### Crystals of space group Pmm2 and their calculated density, minimum direct gap and effective electron mass

For 12 crystals of space group Pmm2, we calculated the density, minimum direct gap and effective electron mass with LDA, using CP2K. The results are collected in the table below.

| crystal | density (g/cm³) | minimum direct gap (eV) | electron mass (mₑ) |
|---|---|---|---|
| B4PN3 | 2.3 | 1.190 | 0.288 |
| Mg6Te2SeS3 | 3.0 | 1.875 | 0.199 |
| Al2GaBP4 | 3.1 | 0.671 | 0.409 |
| Al4As3P | 3.5 | 1.403 | 0.361 |
| Ti2BrN2Cl | 4.0 | 0.494 | 0.262 |
| Ga2B2AsN3 | 4.3 | 1.417 | 0.526 |
| Al2GaBN4 | 4.3 | 3.000 | 0.397 |
| MgZnI2Br2 | 4.4 | 2.249 | 0.256 |
| MgCdSnO3 | 5.0 | 0.933 | 0.354 |
| Ga4As3P | 5.1 | 0.716 | 0.044 |
| Y2AlGaN4 | 5.2 | 1.426 | 0.579 |
| ZnSn3O4 | 6.1 | 1.623 | 0.449 |

The values of the minimum direct gap span a range between Ti2BrN2Cl, at 0.494 eV, and Al2GaBN4, at 3.000 eV. Sorting the crystals by minimum direct gap does not bring any clear order into their densities.